# Crystals that contain germanium: elastic constant C11 and Fermi velocity

Values of elastic constant C11 and Fermi velocity are given for 11 crystals that contain germanium. All were calculated with PBEsol in VASP 6.6.1.

```
crystal     structure  C11 (GPa)  mean Fermi velocity (×10⁵ m/s)
TaGe        rock salt     407.79                           5.992
NbGe        rock salt     376.42                           4.873
Pt3Ge      Cu3Au type     299.76                           3.235
TaWGe            P3m1     252.23                           4.515
HfTaGe2        P4/mmm     226.10                           4.989
CoSiGe   half-Heusler     211.74                           6.583
HfZn2Ge        P4/mmm     203.68                           7.241
CuPd2Ge       Heusler     176.92                           7.316
MgNi2Ge       Heusler     172.77                           5.946
GeSn        rock salt     146.86                          13.370
MgInGe   half-Heusler      47.78                           8.091
```

Across the table, the Fermi velocity ranges from 3.235 ×10⁵ m/s for Pt3Ge to 13.370 ×10⁵ m/s for GeSn. A higher elastic constant C11 mostly goes with a lower Fermi velocity in this set.

An exception is TaGe: its elastic constant C11 is higher than that of TaWGe (407.79 GPa against 252.23 GPa), but its Fermi velocity is higher (5.992 ×10⁵ m/s against 4.515 ×10⁵ m/s). CoSiGe and MgNi2Ge also depart from the tendency. CoSiGe has the higher elastic constant C11 (211.74 GPa vs. 172.77 GPa) but the higher Fermi velocity (6.583 ×10⁵ m/s vs. 5.946 ×10⁵ m/s).